# Calculated ionisation energy and minimum direct gap of sheets that contain tin

We start with a table of 7 sheets that contain tin. Its columns show the ionisation energy and minimum direct gap, each calculated with GPAW at the PBE level. The crystal structures used here had already been relaxed with PBE+D3(BJ), which is a different method.

```
crystal           form  ionisation energy (eV)  minimum direct gap (eV)
HfSn2S6       2 layers                     6.8                    1.014
SnS2      single layer                     6.8                    1.837
HfSnS4    single layer                     6.5                    0.942
PtSnS4        3 layers                     6.0                    1.315
GeSn2Se6      2 layers                     5.8                    0.554
SnSe2         4 layers                     5.6                    0.933
PtSnSe4       3 layers                     5.2                    0.573
```

As a rule, crystals with a larger minimum direct gap also have a higher ionisation energy, though there are exceptions. Compare PtSnS4 with HfSn2S6. Although PtSnS4 has the larger minimum direct gap of the two (1.315 eV and 1.014 eV), its ionisation energy of 6.0 eV is lower than the 6.8 eV of HfSn2S6. The largest minimum direct gap in this table is that of SnS2, 1.837 eV, while the smallest is that of GeSn2Se6, 0.554 eV.